Using VASP with r2SCAN+rVV10, we calculated the band gaps of 10 crystals that contain rubidium. The table summarizes the values. The structures used here come from an earlier relaxation with PBE. The mean atomic mass is taken from the formula of each crystal and was not calculated.

```
crystal             band gap (eV)  mean atomic mass (u)
Rb4CuBiBr3 (P-6m2)            0.0                 94.90
RbMnCuN2 (P-4m2)              0.0                 46.39
Rb4CuAsBr3 (P-6m2)            0.0                 80.01
RbTaCuN2 (P-4m2)              0.0                 71.60
Rb2TiAgF6 (Fm-3m)             0.0                 44.07
Rb2Mg2BiSb (P4mm)             1.1                 91.71
Rb2TaNbO6 (P4/mmm)            1.8                 54.08
RbBiF6 (R-3)                  3.4                 51.05
CsRbLi4Br6 (C2/m)             4.8                 60.46
Cs2RbLaCl6 (Fm-3m)            5.4                 70.29
```

The 4 crystals that contain copper have a mean band gap of 0.0 eV. For the others, the mean is 2.8 eV. No consistent pattern links the band gap to the mean atomic mass here.